For this part of the work we calculated the volume per atom and density of 14 crystals that contain holmium, using PBE as implemented in VASP 6.6.1, and the results are collected in the table below. The column for mean atomic mass is derived from the formulas alone and required no calculation.

```json
[
  {"crystal": "Ho4Ti", "structure": "P-62m", "mean atomic mass (u)": 141.52, "volume per atom (Å³)": 35.9, "density (g/cm³)": 6.55},
  {"crystal": "HoTeI", "structure": "P-6m2", "mean atomic mass (u)": 139.81, "volume per atom (Å³)": 31.2, "density (g/cm³)": 7.45},
  {"crystal": "Ho2As", "structure": "P6/mmm", "mean atomic mass (u)": 134.93, "volume per atom (Å³)": 21.3, "density (g/cm³)": 10.50},
  {"crystal": "HoSbTe3", "structure": "P4/mmm", "mean atomic mass (u)": 133.90, "volume per atom (Å³)": 35.4, "density (g/cm³)": 6.28},
  {"crystal": "Ho3N", "structure": "Fmmm", "mean atomic mass (u)": 127.20, "volume per atom (Å³)": 22.8, "density (g/cm³)": 9.25},
  {"crystal": "HoSe", "structure": "rock salt", "mean atomic mass (u)": 121.95, "volume per atom (Å³)": 25.0, "density (g/cm³)": 8.11},
  {"crystal": "Ho2Sb2N", "structure": "P-62m", "mean atomic mass (u)": 117.48, "volume per atom (Å³)": 31.7, "density (g/cm³)": 6.16},
  {"crystal": "HoSiI4", "structure": "P4/mmm", "mean atomic mass (u)": 116.77, "volume per atom (Å³)": 74.2, "density (g/cm³)": 2.62},
  {"crystal": "Ho2O", "structure": "Cm", "mean atomic mass (u)": 115.29, "volume per atom (Å³)": 19.2, "density (g/cm³)": 9.98},
  {"crystal": "Ho2O", "structure": "P4_2/nmc", "mean atomic mass (u)": 115.29, "volume per atom (Å³)": 24.2, "density (g/cm³)": 7.92},
  {"crystal": "Ho2O", "structure": "Fmmm", "mean atomic mass (u)": 115.29, "volume per atom (Å³)": 21.0, "density (g/cm³)": 9.13},
  {"crystal": "HoAlTe3", "structure": "cubic perovskite", "mean atomic mass (u)": 114.94, "volume per atom (Å³)": 30.1, "density (g/cm³)": 6.34},
  {"crystal": "HoAlTe3", "structure": "P6/mmm", "mean atomic mass (u)": 114.94, "volume per atom (Å³)": 37.8, "density (g/cm³)": 5.06},
  {"crystal": "RbHoBr4", "structure": "P6/mmm", "mean atomic mass (u)": 95.00, "volume per atom (Å³)": 32.2, "density (g/cm³)": 4.90}
]
```

The highest density in the table belongs to Ho2As (10.50 g/cm³), and the lowest to HoSiI4 (2.62 g/cm³). In most cases, the crystals whose volume per atom is larger are those whose density is lower.

Against this trend, Ho4Ti combines a larger volume per atom than Ho2Sb2N (35.9 Å³ versus 31.7 Å³) with a density that is higher (6.55 g/cm³ versus 6.16 g/cm³). Density is the mean atomic mass divided by the volume per atom, so Ho4Ti can take up more room per atom than Ho2Sb2N and still be denser, as long as its atoms are heavy enough. This is the case here, with a mean atomic mass of 141.52 u for Ho4Ti compared with 117.48 u for Ho2Sb2N. If we group together the 3 crystals that contain oxygen, their mean density comes to 9.01 g/cm³, while the other crystals average 6.66 g/cm³.